## Calculated values for crystals of three elements: net spin moments per atom

For 18 crystals of three elements, the net spin moments per atom were computed with VASP using MS2. The values are collected in the table below. The crystal structures had been relaxed beforehand with PBE. Unlike the other columns, the mean atomic mass requires no calculation, since it is fixed by the formula.

\begin{tabular}{lrrr}
\hline
crystal & structure & mean atomic mass (u) & net moment per atom (μB) \\
\hline
TiNbO4 & I-4m2 & 34.13 & 0.13 \\
MgCu3O4 & P-43m & 34.87 & 0.37 \\
Mn3RuO8 & Pm & 32.82 & 0.75 \\
MnFe2Pt9 & P4/mmm & 160.20 & 1.09 \\
RbFeTe2 & C2/c & 99.13 & 0.00 \\
FeNi3Pt & I4mm & 85.40 & 1.09 \\
MnIn4Cu & I422 & 96.29 & 0.50 \\
Sc2FeS4 & spinel & 39.14 & 0.57 \\
CoSnO2 & Pmmm & 52.41 & 0.00 \\
MnFe2Ni & Pmmm & 56.33 & 2.24 \\
MgCoO2 & Pmmm & 28.81 & 0.00 \\
HgRu3B & Pm-3m & 102.92 & 0.35 \\
CuWO4 & P-1 & 51.90 & 0.17 \\
MnFe2Ni9 & P4/mmm & 57.91 & 1.39 \\
Mg4MnO5 & R-3m & 23.22 & 0.50 \\
Co6WMo & P-6m2 & 79.17 & 0.50 \\
Mn6GeSn & P4/mmm & 65.12 & 1.71 \\
Zr2FeB2 & P4/mbm & 51.98 & 0.00 \\
\hline
\end{tabular}

Across these crystals, net spin moment per atom and mean atomic mass appear to vary independently of one another. A mean net spin moment per atom of 1.57 μB holds for the 3 crystals that contain nickel, and one of 0.44 μB for all other entries.